# Crystals that contain platinum compared by minimum optical phonon frequency, mean nearest-neighbour distance and Fermi velocity

The table lists minimum optical phonon frequency, mean nearest-neighbour distance and Fermi velocity for 14 crystals that contain platinum. All values were calculated with LDA in VASP.

```
crystal     structure  min. optical phonon at Γ (cm⁻¹)  mean nearest-neighbour distance (Å)  mean Fermi velocity (×10⁵ m/s)
PtW            P4/nmm                            51.73                               2.7026                            5.85
Pt3Pb      Cu3Au type                            86.22                               2.8622                            3.04
Pt2WMo         P4/mmm                            95.86                               2.6939                            4.26
InPt3      Cu3Au type                           104.47                               2.8093                            3.99
Al2PtIr       Heusler                           107.03                               2.6111                            5.12
FeNi2Pt          Pmmm                           121.55                               2.4624                            2.51
ScPt3      Cu3Au type                           128.30                               2.7798                            4.02
PtMo           P4/mmm                           138.64                               2.6848                            4.61
In2Pt    antifluorite                           142.61                               2.7374                           11.49
Al2CoPt       Heusler                           153.94                               2.5410                            4.12
FePt           P4/mmm                           169.54                               2.6349                            4.36
Ga2Pt    antifluorite                           171.65                               2.5459                           10.71
NiPtSi   half-Heusler                           195.75                               2.3884                            6.89
PtMoSi   half-Heusler                           224.82                               2.5297                            2.57
```

At the top of the minimum optical phonon frequency range is PtMoSi, with 224.82 cm⁻¹. At the bottom is PtW, with 51.73 cm⁻¹. The mean nearest-neighbour distance and the minimum optical phonon frequency tend to move in opposite directions. Crystals with a larger mean nearest-neighbour distance mostly have a lower minimum optical phonon frequency.

FePt goes against this trend. Its mean nearest-neighbour distance is larger than that of FeNi2Pt, 2.6349 Å against 2.4624 Å. Yet its minimum optical phonon frequency is higher, 169.54 cm⁻¹ against 121.55 cm⁻¹. One more case is In2Pt against Al2PtIr. For mean nearest-neighbour distance, In2Pt has 2.7374 Å and Al2PtIr has 2.6111 Å. For minimum optical phonon frequency, In2Pt has 142.61 cm⁻¹ and Al2PtIr has 107.03 cm⁻¹. In2Pt thus combines the larger mean nearest-neighbour distance with the higher minimum optical phonon frequency. Al2CoPt and PtMoSi have nearly the same mean nearest-neighbour distance: 2.5410 Å and 2.5297 Å. Their minimum optical phonon frequencies differ clearly: 153.94 cm⁻¹ and 224.82 cm⁻¹.